# Crystals that contain oxygen, volume per atom and density

Calculated values, rigid-ion Morse in LAMMPS 22 Jul 2025: volume per atom and density for 14 crystals that contain oxygen, one row per crystal. Whether every crystal here can be made is not something these calculations show. Some are only on paper.

```
crystal	volume per atom (Å³)	density (g/cm³)
Gd2O3 (C2/m)	14.79	8.14
ZnNi3O4 (Pm-3m)	9.16	6.92
BaSr3Zr2Sn2O12 (I4mm)	14.07	5.97
Ti2Sn3O10 (Cmm2)	11.35	5.97
SiGe2SnO8 (Immm)	9.81	5.93
ZrGe3O8 (P2/m)	10.22	5.92
TiNi4SnO8 (F-43m)	10.97	5.72
Sr2TiSnO6 (P4/mbm)	12.72	5.71
CaAl2SnO6 (R32)	10.04	5.10
TiSi2GeO8 (Pm)	9.12	4.63
SrCaO2 (R-3m)	15.20	4.36
MgNiO2 (P-6m2)	11.12	4.29
Si2SnO6 (C2)	14.82	3.37
MgSiO3 (P2_1/c)	10.73	3.11
```

- Of all rows, Gd2O3 shows the highest density, at 8.14 g/cm³. The lowest density belongs to MgSiO3, at 3.11 g/cm³.
- Sorting by the volume per atom does not bring the density into any recognisable order.
- Density is the mean atomic mass divided by the volume per atom. With mass in u and volume in Å³, I multiply by 1.6605 to get g/cm³.
- Taking only the 4 crystals that contain silicon, I get a mean density of 4.26 g/cm³. The others give 5.81 g/cm³.
- For ZnNi3O4 and TiSi2GeO8 the volume per atom is almost the same (9.16 Å³, 9.12 Å³). The density is not: 6.92 g/cm³ for ZnNi3O4, 4.63 g/cm³ for TiSi2GeO8.